This page collects calculated layer spacing and band gap for 9 sheets that contain silicon. The calculations used HSE06+D3 as implemented in VASP 6.6.1.

```
crystal                     form  layer spacing (Å)  band gap (eV)
InSiTe3                 2 layers             7.2733          1.280
SiS                     4 layers             7.0086          0.897
SiSbTe3                 4 layers             7.2780          1.105
Al2Si4O11               2 layers             9.3684          6.221
YSiTe3                  2 layers             7.4711          1.590
SiBiTe3                 2 layers             7.3593          1.653
SiTe2                   2 layers             6.9677          1.935
ScSiTe3                 2 layers             7.3188          1.284
SiS2       turned 180°, S over S             6.4437          2.231
```

The layer spacing varies without a clear pattern when the crystals are ordered by band gap. Crystals that contain tellurium (6 of them) average 1.474 eV in band gap, compared with 3.116 eV for the remaining entries.